## Table of formation energy and minimum direct gap for crystals of three elements

This table gives the formation energy and minimum direct gap of 9 crystals of three elements as calculated with PBEsol+D3 in SIESTA. No calculation enters the mean atomic mass, which follows from the composition given by each formula.

```
crystal   structure  mean atomic mass (u)  formation energy (eV/atom)  minimum direct gap (eV)
Ga2TeSe         R3m                 86.50                     -0.4241                      0.2
Ga3AlAs4      P-4m2                 66.98                     -0.3537                      0.9
MgZn7O8         R3m                 38.12                     -1.7753                      1.0
Mg5ZnS6        Cmmm                 31.61                     -1.5508                      1.8
AlAgS2        I-42d                 49.74                     -0.8773                      2.1
Mg5Se2S3        R3m                 37.56                     -1.3892                      2.7
KHS          P2_1/m                 24.06                     -0.9612                      3.3
Rb4HCl3      P4/mmm                 56.15                     -1.7864                      3.5
BaSrCl4      P4/mmm                 61.12                     -2.8346                      5.4
```

In most pairs of crystals, the one with the higher formation energy has the smaller minimum direct gap. Compare KHS with MgZn7O8: although KHS has the higher formation energy, -0.9612 eV/atom as opposed to -1.7753 eV/atom, its minimum direct gap (3.3 eV) is larger than that of MgZn7O8 (1.0 eV). MgZn7O8 and Rb4HCl3 have nearly the same formation energy, -1.7753 eV/atom and -1.7864 eV/atom, but clearly different minimum direct gap: 1.0 eV against 3.5 eV.